Maximum zone-centre phonon frequency without LO shift, volume per atom and minimum optical phonon frequency of crystals that contain tantalum

This brief covers 16 crystals that contain tantalum. Their maximum zone-centre phonon frequency without LO shift, volume per atom and minimum optical phonon frequency were calculated with PBEsol, run in the unnamed code.

```
crystal     structure  max. phonon at Γ, no LO shift (cm⁻¹)  volume per atom (Å³)  min. optical phonon at Γ (cm⁻¹)
TaW2CN2         P-6m2                                   701                 10.30                            123.1
TaNb2          I4/mmm                                   197                 17.56                            152.4
Ta2NbVC4       P4/mmm                                   657                 10.52                            146.5
K2TaNbO6        Fm-3m                                   899                 12.67                           -114.2
TiTa2NbGe4      I-4m2                                   278                 17.38                             21.9
Ca2TaN3          C2/m                                   650                 12.61                            -50.5
Ta2CoNi          Pmmm                                   229                 13.74                             68.3
K2TaNbO6           Pm                                   828                 12.74                           -104.7
TaAl6W         P4/mmm                                   370                 15.23                            104.6
TaNb3          P4/mmm                                   216                 17.55                            100.3
Ti2TaMo3       P4/mmm                                   260                 15.67                             46.7
TaW2N3          P-62m                                   591                 10.24                            115.5
Ti2TaW          F-43m                                   217                 16.35                            114.9
ZrTa3Si2         Fmm2                                   424                 16.45                            105.3
HfTaC2         P4/nmm                                   628                 11.53                            112.3
Ti2TaNbRu4     P4/mmm                                   250                 14.83                            112.6
```

TaNb2 has the largest volume per atom (17.56 Å³), while TaW2N3 has the smallest volume per atom (10.24 Å³). Where the maximum zone-centre phonon frequency without LO shift is higher, the volume per atom is mostly smaller. K2TaNbO6 (Fm-3m) and TaW2N3 run against this: K2TaNbO6 (Fm-3m) has the higher maximum zone-centre phonon frequency without LO shift (899 cm⁻¹ against 591 cm⁻¹), yet its volume per atom is larger, 12.67 Å³ against 10.24 Å³.

In the table of phonon frequencies, a negative value stands for an imaginary frequency. Any such value means the structure is unstable as given. Calculations of this kind do not show whether all of these crystals can be made, and some exist only on paper.